This table holds the substitution energy and change in volume per atom of 10 point defects in crystals that contain scandium, calculated with LDA in Quantum ESPRESSO.

```
crystal,crystal structure,defect,substitution energy (eV),change in volume (%)
YSc2N3,I4/mmm,"O-doped, cell of 30 atoms",-3.3,-0.378
Sc3In2N5,Immm,"Sn-doped, cell of 30 atoms",5.6,0.678
Sc2AlInO6,R3,"Ti-doped, cell of 40 atoms",0.8,1.373
Sc2Al2InN5,R3m,"Co-doped, cell of 40 atoms",3.1,-0.740
Sc2AlInN4,P2/m,"Mn-doped, −0.5% biaxial strain in the (001) plane, cell of 32 atoms",4.0,-1.149
Sc3InN4,Cmmm,"Sn-doped, cell of 32 atoms",0.4,-0.402
ScAlN2,R-3m,"Zr-doped, +2% biaxial strain in the (0001) plane, cell of 32 atoms",0.2,0.433
ScAlInN3,P3m1,"O-doped, cell of 24 atoms",-2.0,-0.018
Sc2VN3,P-3m1,"Hf-doped, cell of 24 atoms",-1.5,3.216
YScN2,P3m1,"Hf-doped, cell of 36 atoms",-1.1,-1.244
```

I get the largest change in volume per atom for Hf-doped Sc2VN3, at 3.216 %, and the smallest change in volume per atom for Hf-doped YScN2, at −1.244 %. The change in volume per atom and the substitution energy do not appear to be related in any clear way here.

I treat the defects as neutral and take the energies for exchange of atoms with the pure elements.